Calculated Debye temperature and formation energy of crystals of space group Pmm2

PET-OMat-S calculations performed in UPET provide the Debye temperature and formation energy of the 20 crystals of space group Pmm2 collected here.

| crystal | elastic Debye temperature (K) | formation energy (eV/atom) |
|---|---|---|
| Ga2In2Bi3As | 168.03 | 0.00 |
| GaAuAsP | 179.76 | -0.04 |
| Cu2AgPt | 260.28 | 0.00 |
| FeCuAuPt | 264.63 | -0.08 |
| AlGaSbN | 278.29 | -0.16 |
| V2SnPbH2 | 286.50 | 0.14 |
| Hf2PdPtSiGe | 296.81 | -0.85 |
| Co4Cu5Pt3 | 307.22 | 0.04 |
| NbPtIrMo5 | 326.28 | -0.16 |
| Fe2NiPd | 364.14 | 0.00 |
| Al4SbAs2P | 375.71 | -0.40 |
| Nb3AlNiMo3 | 397.35 | -0.11 |
| CoNi2Cu2Rh | 402.48 | 0.09 |
| NbCo2Ni | 437.77 | -0.04 |
| Nb3Co2NiRu6 | 441.08 | -0.13 |
| Co6PdRu | 452.80 | 0.12 |
| Ta2NbCrP4 | 467.78 | -0.76 |
| MnFeCo2Ni4 | 469.07 | -0.05 |
| CoRhRu2 | 473.53 | 0.08 |
| TaNbMo2P4 | 517.70 | -0.79 |

A comparison of the Debye temperature and formation energy columns reveals no consistent trend. The 4 crystals that contain phosphorus have a mean formation energy of -0.50 eV/atom, compared with -0.07 eV/atom for the others. A similar Debye temperature does not imply a similar formation energy: Ta2NbCrP4 and MnFeCo2Ni4 agree closely in Debye temperature (467.78 K and 469.07 K), yet their formation energies are -0.76 eV/atom and -0.05 eV/atom. The formation energy ranges from -0.85 eV/atom for Hf2PdPtSiGe to 0.14 eV/atom for V2SnPbH2.